# Table of band gaps for crystals that contain germanium

Below are 17 crystals that contain germanium. We calculated their band gaps with HSE06@PBE, using GPAW. We did not relax the structures with the same method. The relaxation was done before, with rVV10. The column with mean atomic mass is not a result of the calculations. It follows directly from the formula.

```json
[
  {"crystal": "Ge4NClF4 (Cm)", "mean atomic mass (u)": 41.6, "band gap (eV)": 3.558},
  {"crystal": "ZnGe2SnO4 (Pmm2)", "mean atomic mass (u)": 49.2, "band gap (eV)": 1.994},
  {"crystal": "GeSnO2 (Cm)", "mean atomic mass (u)": 55.8, "band gap (eV)": 2.330},
  {"crystal": "Ge3Sn5O8 (Cm)", "mean atomic mass (u)": 58.7, "band gap (eV)": 1.409},
  {"crystal": "GeSnS2 (Pmc2_1)", "mean atomic mass (u)": 63.9, "band gap (eV)": 1.584},
  {"crystal": "Ge2SeS (Pmc2_1)", "mean atomic mass (u)": 64.1, "band gap (eV)": 1.715},
  {"crystal": "GeSnSb4S8 (C2/m)", "mean atomic mass (u)": 66.8, "band gap (eV)": 0.781},
  {"crystal": "GeBiSb3S7 (P3m1)", "mean atomic mass (u)": 72.6, "band gap (eV)": 0.858},
  {"crystal": "Ge4Te2SeS (Pm)", "mean atomic mass (u)": 82.1, "band gap (eV)": 1.145},
  {"crystal": "GeSnBr4 (P4/nmm)", "mean atomic mass (u)": 85.2, "band gap (eV)": 1.960},
  {"crystal": "InGe2SbSe5 (P3m1)", "mean atomic mass (u)": 86.3, "band gap (eV)": 0.931},
  {"crystal": "Ge2SnPbSe3S (Cm)", "mean atomic mass (u)": 92.5, "band gap (eV)": 1.249},
  {"crystal": "GeSnTeSe (R3m)", "mean atomic mass (u)": 99.5, "band gap (eV)": 0.735},
  {"crystal": "GeTe (rock salt)", "mean atomic mass (u)": 100.1, "band gap (eV)": 0.757},
  {"crystal": "Ge4Sn4Te9S3 (P1)", "mean atomic mass (u)": 100.5, "band gap (eV)": 0.754},
  {"crystal": "GePbSe2 (Pmc2_1)", "mean atomic mass (u)": 109.4, "band gap (eV)": 1.136},
  {"crystal": "InGeBi3Te7 (P3m1)", "mean atomic mass (u)": 142.3, "band gap (eV)": 0.463}
]
```

Compare the mean atomic mass and band gap columns. Mostly, where the mean atomic mass is higher, the band gap is smaller. The trend is not strict. For Ge2SnPbSe3S the mean atomic mass is 92.5 u, for GeSnSb4S8 it is 66.8 u. So Ge2SnPbSe3S has the higher mean atomic mass. But the band gap of Ge2SnPbSe3S (1.249 eV) is larger than that of GeSnSb4S8 (0.781 eV). 5 crystals in the table contain tellurium. Their mean band gap is 0.771 eV. For the others, the mean is 1.625 eV.